For 11 sheets that contain selenium the table gives band gap and mean nearest-neighbour distance, each value calculated at the LDA level with VASP.

| crystal | form | band gap (eV) | mean nearest-neighbour distance (Å) |
|---|---|---|---|
| NbSe2 | 2 layers | 0.000 | 2.58 |
| TaMoTe3Se | single layer | 0.000 | 2.62 |
| HfMoSe10 | single layer | 0.000 | 2.50 |
| TiSe2 | single layer | 0.000 | 2.51 |
| Zr2SnSe6 | single layer | 0.000 | 2.67 |
| Hf3SnTe4Se4 | single layer | 0.000 | 2.70 |
| LaNbSe6 | single layer | 0.000 | 2.61 |
| MoSnSe2S2 | single layer | 0.000 | 2.47 |
| ZrSe2 | 2 layers | 0.145 | 2.66 |
| PtSeS | 2 layers | 0.253 | 2.42 |
| SnSe2 | 3 layers | 0.528 | 2.70 |

As far as this table goes, the mean nearest-neighbour distance and the band gap have no clear connection.